# Mean nearest-neighbour distance and density of states near the Fermi level in a set of sheets that contain zirconium

The values in the following table are mean nearest-neighbour distance and density of states near the Fermi level for 12 sheets that contain zirconium, all computed with PBE+D3(BJ) in VASP.

| crystal | form | mean nearest-neighbour distance (Å) | DOS within 0.2 eV of the Fermi level (states/eV per atom) |
|---|---|---|---|
| ZrMoS4 | single layer | 2.450 | 0.577 |
| ZrTaS4 | 4 layers | 2.484 | 0.367 |
| ZrTiP2Cl2 | single layer | 2.499 | 0.141 |
| ZrMoSe4 | 2 layers | 2.579 | 0.550 |
| ZrSnSe4 | 3 layers | 2.695 | 0.248 |
| Zr2Mo2Te5Se3 | single layer | 2.701 | 0.679 |
| ZrHf2Te3Se3 | 2 layers | 2.733 | 0.185 |
| ZrTeSe | parallel, Se over Zr | 2.753 | 0.250 |
| ZrHfVTe6 | 2 layers | 2.798 | 0.554 |
| ZrTe2 | parallel, Te over Zr | 2.894 | 0.320 |
| ZrSnTe4 | single layer | 2.910 | 0.336 |
| LaZrBr2 | 3 layers | 2.914 | 1.130 |

Knowing the density of states near the Fermi level of a crystal here says little about its mean nearest-neighbour distance. Of all entries, LaZrBr2 shows the largest mean nearest-neighbour distance (2.914 Å) and ZrMoS4 the smallest (2.450 Å).